## Table of elastic constant C33, density, elastic constant C44 and bulk modulus for crystals of space group I4/mcm

Listed here are 9 crystals of space group I4/mcm with their elastic constant C33, density, elastic constant C44 and bulk modulus. These are calculated values, obtained with r2SCAN in the unnamed plane-wave code, not measurements.

| crystal | C33 (GPa) | density (g/cm³) | C44 (GPa) | bulk modulus (GPa) |
|---|---|---|---|---|
| NaGaTe2 | 76 | 5.0 | 11 | 24 |
| Th2InH4 | 219 | 9.7 | 59 | 99 |
| Th2AlH4 | 218 | 8.7 | 67 | 101 |
| RuSn2 | 218 | 9.6 | 65 | 133 |
| CoGe2 | 274 | 8.3 | 50 | 151 |
| V2Co | 390 | 7.2 | 74 | 222 |
| Ta2Ni | 409 | 15.1 | 104 | 231 |
| Ta2Pt | 509 | 17.6 | 117 | 251 |
| CuIr2 | 435 | 18.2 | 78 | 273 |

- Of the crystals listed, Ta2Pt has the highest elastic constant C44, at 117 GPa, and NaGaTe2 has the lowest elastic constant C44, at 11 GPa.
- The bulk modulus and the elastic constant C44 tend to go together here. Where the bulk modulus is higher, the elastic constant C44 is mostly higher as well.
- Compare CoGe2 with Th2AlH4: the bulk modulus of CoGe2 is higher (151 GPa against 101 GPa), while its elastic constant C44 is lower (50 GPa against 67 GPa). This runs against the tendency.